# How crystals of three elements differ in mean nearest-neighbour distance and density

Calculations with PBE+D3(BJ) in CP2K give the mean nearest-neighbour distance and density of 19 crystals of three elements, collected in the table below. The column for mean atomic mass is the exception here: it is read off the formula, not computed.

| crystal | structure | mean nearest-neighbour distance (Å) | mean atomic mass (u) | density (g/cm³) |
|---|---|---|---|---|
| MgH2O2 | P-3m1 | 1.20 | 11.66 | 2.38 |
| GaPO4 | I-4 | 1.60 | 27.45 | 3.12 |
| MgSiN2 | P-6m2 | 1.87 | 20.10 | 2.55 |
| AlPS4 | P-42c | 2.10 | 31.03 | 2.22 |
| AgAu2N | P4/mmm | 2.13 | 128.95 | 10.97 |
| CdSnO3 | Pnma | 2.13 | 55.82 | 7.32 |
| CaPbH4 | Pmn2_1 | 2.31 | 41.88 | 5.45 |
| NaTlO2 | R-3m | 2.37 | 64.84 | 7.75 |
| ZnHgCl4 | P-4m2 | 2.42 | 67.96 | 4.28 |
| Al2GaAs3 | P3m1 | 2.45 | 58.08 | 4.22 |
| AlGa2As3 | Imm2 | 2.46 | 65.20 | 4.69 |
| GaIn3As4 | P-43m | 2.56 | 89.23 | 5.41 |
| LiCuSb | P6_3mc | 2.64 | 64.08 | 6.12 |
| Al3InSb4 | Pmm2 | 2.69 | 85.35 | 4.62 |
| CuAuSn8 | C222 | 2.82 | 121.02 | 8.06 |
| Ag2HgSi | F-43m | 2.86 | 111.10 | 10.22 |
| Rb4AsF | R-3m | 3.04 | 72.63 | 3.46 |
| Ca2Hg3Si | R-3m | 3.05 | 118.34 | 8.47 |
| GeBi2I2 | R-3m | 3.07 | 148.88 | 7.27 |

Looking at mean nearest-neighbour distance alone, GeBi2I2 leads with 3.07 Å, and MgH2O2 trails with 1.20 Å. By and large, the higher the mean atomic mass, the larger the mean nearest-neighbour distance. AgAu2N and LiCuSb go against this tendency. AgAu2N has the higher mean atomic mass (128.95 u against 64.08 u), yet its mean nearest-neighbour distance is smaller than that of LiCuSb: 2.13 Å compared with 2.64 Å.